# Table of densities of states near the Fermi level for crystals that contain tantalum

Listed below are 9 crystals that contain tantalum with their densities of states near the Fermi level, as obtained from vdW-DF-cx calculations in Quantum ESPRESSO. Relaxed structures from PBE served as input for the calculations reported here. The mean atomic mass is not a calculated result but follows directly from the chemical formula.

```
crystal             mean atomic mass (u)  DOS within 0.2 eV of the Fermi level (states/eV per atom)
ZrTaC2 (R-3m)                      74.05                                                      0.289
TaNbC2 (P-6m2)                     74.47                                                      0.448
TaNbN2 (P3m1)                      75.47                                                      0.252
TaSi2 (P6_422)                     79.04                                                      0.365
ZrTaSi2 (Pmc2_1)                   82.09                                                      0.440
TaV2 (cubic Laves)                 94.28                                                      1.344
TaN (WC type)                      97.48                                                      0.035
BaTaInSi2 (Cmmm)                   97.85                                                      0.715
TaWN2 (P-6m2)                      98.20                                                      0.417
```

When the crystals are ordered by density of states near the Fermi level, the values of the mean atomic mass show no clear trend. The average density of states near the Fermi level differs between the 3 crystals that contain nitrogen (0.235 states/eV per atom) and the rest of the table (0.600 states/eV per atom). Of all entries, TaV2 has the highest density of states near the Fermi level, at 1.344 states/eV per atom, and TaN the lowest, at 0.035 states/eV per atom.